The values of density and mean nearest-neighbour distance shown here for 10 crystals of space group Pmm2 were obtained from calculations with CHGNet 0.3.0+D3(BJ), run in the chgnet package. The mean atomic mass in the table comes from the formula of each crystal rather than from the calculations.

| crystal | density (g/cm³) | mean nearest-neighbour distance (Å) | mean atomic mass (u) |
|---|---|---|---|
| AlB3N4 | 2.423 | 1.4926 | 14 |
| Al4SbAsP2 | 3.404 | 2.3990 | 46 |
| WMo3S8 | 5.742 | 2.4041 | 61 |
| Zr11VO24 | 5.831 | 2.0502 | 40 |
| TaNbO5 | 5.923 | 1.8953 | 51 |
| Ba2TiSnO6 | 6.474 | 2.1452 | 54 |
| W3MoS8 | 7.075 | 2.4089 | 75 |
| WMo3Se8 | 7.700 | 2.5335 | 92 |
| W3MoSe8 | 8.867 | 2.5370 | 107 |
| TaNb3N4 | 9.893 | 2.2219 | 64 |

There is a general tendency for a higher mean atomic mass to go with a larger mean nearest-neighbour distance. The comparison of Ba2TiSnO6 with Al4SbAsP2 runs against the tendency: the mean atomic mass of Ba2TiSnO6 is higher (54 u against 46 u), whereas its mean nearest-neighbour distance is smaller (2.1452 Å against 2.3990 Å). The largest mean nearest-neighbour distance in the table belongs to W3MoSe8 (2.5370 Å), the smallest to AlB3N4 (1.4926 Å).